### Calculated change in volume per atom, distance to the site's neighbours and substitution energy for gallium-doped crystals

Calculations with MACE-MPA-0 in MACE gave the change in volume per atom, distance to the site's neighbours and substitution energy listed here. The table holds 7 gallium-doped crystals.

```
crystal,crystal structure,defect,change in volume (%),mean distance to neighbours (Å),substitution energy (eV)
AlIr,CsCl type,"Ga-doped, cell of 32 atoms",0.2,2.62,1.1
Ge7Sn,Cm,"Ga-doped, cell of 32 atoms",-1.4,2.47,-0.1
Al10CoMo,R-3,"Ga-doped, cell of 48 atoms",1.8,2.82,1.4
SiO2,P3_121,"Ga-doped, cell of 27 atoms",5.4,1.83,4.9
Al2Cu,I4/mcm,"Ga-doped, cell of 24 atoms",0.1,2.96,0.1
Co3PtSi4,R3,"Ga-doped, cell of 32 atoms",2.3,2.66,2.7
Sr2SnO4,Cmce,"Ga-doped, cell of 28 atoms",-1.5,2.03,0.8
```

Sort the crystals by change in volume per atom. The substitution energy then mostly rises along the list. So a larger change in volume per atom tends to go with a higher substitution energy. The tendency does not hold for Ga-doped Ge7Sn and Ga-doped Sr2SnO4. The change in volume per atom is -1.4 % for Ga-doped Ge7Sn and -1.5 % for Ga-doped Sr2SnO4. The substitution energy is -0.1 eV for Ga-doped Ge7Sn and 0.8 eV for Ga-doped Sr2SnO4, so lower for Ga-doped Ge7Sn. The change in volume per atom ranges from -1.5 % for Ga-doped Sr2SnO4 to 5.4 % for Ga-doped SiO2. The defect energies assume neutral defects. The reference for exchanged atoms is the pure elements.